# Table of mean nearest-neighbour distance and density of states near the Fermi level for crystals that contain silicon

Here are 20 crystals that contain silicon with their mean nearest-neighbour distance and density of states near the Fermi level. The values were calculated with PBEsol, using GPAW.

| crystal | mean nearest-neighbour distance (Å) | DOS within 0.2 eV of the Fermi level (states/eV per atom) |
|---|---|---|
| SiC (Pmma) | 1.831 | 0.14 |
| Mo2Si3C5 (P3m1) | 1.916 | 0.34 |
| Si3Ge2SnC2 (Amm2) | 2.073 | 0.22 |
| TaWSiC (P3m1) | 2.299 | 0.59 |
| Co2PtIrSi4 (Pm) | 2.299 | 0.27 |
| CoNi2PtSi2Ge2 (Pm) | 2.315 | 0.30 |
| CoNiRuSi6 (Imm2) | 2.324 | 0.35 |
| FeSi (NiAs type) | 2.345 | 0.90 |
| NiIrSi4 (P4/mmm) | 2.372 | 0.18 |
| Ni3Mo3SiGe2 (P-6) | 2.378 | 0.85 |
| TiCoSi (P-62m) | 2.393 | 0.72 |
| Co2IrSi3 (P4/mmm) | 2.423 | 0.67 |
| PdPt3Si4 (Pm) | 2.428 | 0.23 |
| HfMnSi2 (Pmn2_1) | 2.444 | 0.39 |
| VSi2 (P6_422) | 2.477 | 0.59 |
| SiGe2Sn3 (Cm) | 2.531 | 0.06 |
| ZrTiSi4 (F222) | 2.590 | 0.35 |
| W2MoSi6 (C2/m) | 2.593 | 0.09 |
| SiGePb2 (R3m) | 2.690 | 0.12 |
| Zr2SiGe3 (C2) | 2.700 | 0.33 |

Knowing the mean nearest-neighbour distance of a crystal here tells you little about its density of states near the Fermi level. The density of states near the Fermi level is highest for FeSi (0.90 states/eV per atom) and lowest for SiGe2Sn3 (0.06 states/eV per atom).